# Computed shear modulus, bulk modulus and lattice parameter a of crystals of space group Pm-3

Below you find the shear modulus, bulk modulus and lattice parameter a for 12 crystals of space group Pm-3. The numbers are calculated values. We used PET-MAD-S 1.6 in UPET.

| crystal | shear modulus (GPa) | bulk modulus (GPa) | a (Å) |
|---|---|---|---|
| RhIrMo6 | 79.81 | 201.2 | 4.961 |
| Nb6AlPb | 61.78 | 135.4 | 5.284 |
| AlMo6Sn | 117.57 | 191.6 | 5.029 |
| IrMo7 | 98.76 | 215.3 | 4.991 |
| Nb6SnPb | 57.82 | 139.1 | 5.336 |
| Ta7Ir | 77.03 | 173.3 | 5.189 |
| Nb6AlAu | 48.94 | 145.0 | 5.210 |
| Ti6AuIr | 49.77 | 135.7 | 5.055 |
| MgNb6In | 20.38 | 133.5 | 5.314 |
| Nb6AuIr | 37.76 | 167.3 | 5.186 |
| Nb6InPb | 51.69 | 139.6 | 5.340 |
| IrW7 | 123.44 | 256.9 | 5.023 |

The lattice parameter a and the bulk modulus mostly move in opposite directions here. Where the lattice parameter a is larger, the bulk modulus is usually lower. The tendency does not always hold. For Nb6AlAu the lattice parameter a is 5.210 Å, for Ti6AuIr it is 5.055 Å. The bulk modulus of Nb6AlAu is 145.0 GPa, which is higher than the 135.7 GPa of Ti6AuIr. Among the crystals that contain niobium, 6 in all, the mean lattice parameter a is 5.278 Å. Among the others it is 5.041 Å.